### Maximum gap near the Fermi level and maximum atomic spin moment of point defects in crystals that contain sulfur, calculated values

The table lists the maximum gap near the Fermi level and maximum atomic spin moment of 9 point defects in crystals that contain sulfur, calculated with PBE+D3(BJ) in the unnamed code.

```
crystal   crystal structure                                                                     defect  max. gap near the Fermi level (eV)  max. spin moment of an atom (μB)
SnS2              CdI2 type     Sn vacancy, +1.6% biaxial strain in the (0001) plane, cell of 26 atoms                               0.400                              0.34
SiSeS                  Pban                                                 As-doped, cell of 48 atoms                               0.941                              0.26
Bi4Te3S3               C2/m                                 Bi vacancy (site 1 of 2), cell of 29 atoms                               0.251                              0.27
InS                    C2/m  S-on-In antisite, +1% biaxial strain in the (001) plane, cell of 36 atoms                               0.488                              0.16
SiS2                 P2_1/c                                                  B-doped, cell of 36 atoms                               2.662                              0.13
Al4Se3S                P3m1                                                                     25% As                               0.742                              0.14
Al2SeS                P-6m2                                                  P-doped, cell of 72 atoms                               0.795                              0.17
GaS                P6_3/mmc                                         S-on-Ga antisite, cell of 32 atoms                               1.000                              0.30
AsPS3                P2_1/c                                                P vacancy, cell of 39 atoms                               0.985                              0.28
```

In this table, the maximum gap near the Fermi level and the maximum atomic spin moment vary largely independently of each other. The Sn vacancy in SnS2 has the largest maximum atomic spin moment in the table, and B-doped SiS2 has the smallest maximum atomic spin moment.